# Results: maximum atomic spin moment and maximum gap near the Fermi level for point defects in crystals that contain silicon

Below are the maximum atomic spin moment and maximum gap near the Fermi level for 14 point defects in crystals that contain silicon. All values are my own calculations, done with LDA in GPAW.

| crystal | crystal structure | defect | max. spin moment of an atom (μB) | max. gap near the Fermi level (eV) |
|---|---|---|---|---|
| MgSiO3 | Pnma | Mg vacancy, cell of 39 atoms | 0.159 | 6.051 |
| SiO2 | I-42d | 25% Li | 0.426 | 4.258 |
| MgZnSi2O6 | R3 | In-doped, cell of 40 atoms | 0.059 | 4.077 |
| Na4SiGeO6 | Cm | Na vacancy (site 2 of 4), cell of 23 atoms | 0.144 | 3.558 |
| Si3N4 | P31c | C-doped, cell of 28 atoms | 0.226 | 3.390 |
| Si2CO6 | C2 | H interstitial, cell of 37 atoms | 0.273 | 3.364 |
| Si3Ge3N8 | R3 | Al-doped, cell of 28 atoms | 0.046 | 3.238 |
| TaAlSi2O8 | I-4m2 | Si vacancy (site 2 of 2), cell of 23 atoms | 0.639 | 2.822 |
| Hf2SiSnO8 | I-4m2 | Bi-doped, cell of 48 atoms | 0.154 | 2.012 |
| Mg2SiSnN4 | I-4 | Mg vacancy (site 2 of 2), cell of 31 atoms | 0.160 | 1.745 |
| In2Si2O7 | C2/m | 7.14% N | 0.255 | 1.699 |
| SiC | zinc blende | 12.5% V | 0.812 | 1.540 |
| Ag2SiTeO6 | R3 | Bi-doped, cell of 40 atoms | 0.115 | 0.762 |
| Si3H | – | H vacancy, sheet, cell of 31 atoms | 0.209 | 0.333 |

Set side by side, the maximum atomic spin moments and maximum gaps near the Fermi level of these crystals show no clear pattern. Of all entries, SiC with 12.5% V comes out with the largest maximum atomic spin moment (0.812 μB). The smallest maximum atomic spin moment is that of Al-doped Si3Ge3N8, at 0.046 μB. Similar maximum atomic spin moment does not mean similar maximum gap near the Fermi level here: the Mg vacancy in MgSiO3 (0.159 μB, 6.051 eV) and the Mg vacancy in Mg2SiSnN4 (0.160 μB, 1.745 eV).